## Calculated density and product of resistivity and mean free path of crystals of space group P-3m1

For 16 crystals of space group P-3m1 we tabulate the density and product of resistivity and mean free path. These are computed results, obtained with PBEsol using the unnamed code.

| crystal | density (g/cm³) | resistivity × mean free path (×10⁻¹⁶ Ω m²) |
|---|---|---|
| La3Sb2S | 6.3 | 31.3 |
| SrSi2Sn2 | 4.9 | 25.6 |
| Al3Pt2 | 9.9 | 17.1 |
| Al3NiRu2 | 7.5 | 14.8 |
| Ti2TaC3 | 8.4 | 12.1 |
| TiCuS2 | 5.0 | 12.0 |
| Zr2TaC2N | 9.4 | 10.9 |
| InAg3 | 10.0 | 9.6 |
| Ag3Sn | 9.8 | 9.5 |
| InAg | 9.0 | 8.9 |
| GaAg3 | 9.9 | 8.8 |
| ZrHf2CN2 | 11.4 | 8.7 |
| Ti2Mo | 6.7 | 8.0 |
| HfNb2CN2 | 10.2 | 7.6 |
| Al3Ag | 4.8 | 7.4 |
| VMoC2 | 7.3 | 7.3 |

Across the table, the product of resistivity and mean free path does not follow the density in any clear way. The highest density in the table belongs to ZrHf2CN2, at 11.4 g/cm³, and the lowest to Al3Ag, at 4.8 g/cm³.